# Computed basal-plane product of resistivity and mean free path and basal-plane Drude plasma energy of selected crystals of space group P-6m2 that contain carbon

Calculations with PBEsol in the unnamed code provided the basal-plane product of resistivity and mean free path and basal-plane Drude plasma energy of the 9 crystals of space group P-6m2 that contain carbon in the table.

| crystal | basal-plane product of resistivity and mean free path (×10⁻¹⁶ Ω m²) | basal-plane Drude plasma energy (eV) |
|---|---|---|
| TiWC2 | 10.2 | 4.28 |
| ZrWC2 | 36.3 | 2.87 |
| TaW2CN2 | 12.0 | 4.77 |
| AlMoC2 | 16.1 | 5.14 |
| HfAlC2 | 20.4 | 3.21 |
| TiW2CN2 | 18.7 | 3.00 |
| ZrMoC2 | 37.3 | 2.67 |
| TiTaC2 | 20.5 | 3.76 |
| W2MoC3 | 19.4 | 3.76 |

A larger basal-plane product of resistivity and mean free path is mostly accompanied by a lower basal-plane Drude plasma energy in this table. Although the basal-plane product of resistivity and mean free path of TiTaC2 (20.5 ×10⁻¹⁶ Ω m²) is larger than that of TiW2CN2 (18.7 ×10⁻¹⁶ Ω m²), the basal-plane Drude plasma energy of TiTaC2 (3.76 eV) is higher than that of TiW2CN2 (3.00 eV). Likewise, the basal-plane product of resistivity and mean free path of AlMoC2 (16.1 ×10⁻¹⁶ Ω m²) is larger than that of TiWC2 (10.2 ×10⁻¹⁶ Ω m²), while the basal-plane Drude plasma energy of AlMoC2 (5.14 eV) is higher than that of TiWC2 (4.28 eV). The basal-plane Drude plasma energy ranges from 2.67 eV for ZrMoC2 to 5.14 eV for AlMoC2.